Calculations with PBE+D3(BJ) in VASP give the band gap, layer spacing and ionisation energy of the 6 sheets that contain magnesium listed below.

| crystal | form | band gap (eV) | layer spacing (Å) | ionisation energy (eV) |
|---|---|---|---|---|
| MgZnI4 | 2 layers | 2.0 | 6.80 | 6.16 |
| Mg2SnBr6 | 2 layers | 2.8 | 6.36 | 6.23 |
| MgI2 | 4 layers | 3.6 | 6.83 | 6.32 |
| Mg2Br3Cl | 2 layers | 4.8 | 6.26 | 7.30 |
| MgBr2 | 3 layers | 4.6 | 6.27 | 7.31 |
| MgCl2 | 3 layers | 5.8 | 5.86 | 8.09 |

As a rule, though not without exceptions, a larger band gap goes with a higher ionisation energy in this table. Compare Mg2Br3Cl with MgBr2: a larger band gap for Mg2Br3Cl (4.8 eV against 4.6 eV) comes with a lower ionisation energy (7.30 eV against 7.31 eV). Of all entries, MgCl2 shows the largest band gap and MgZnI4 the smallest band gap.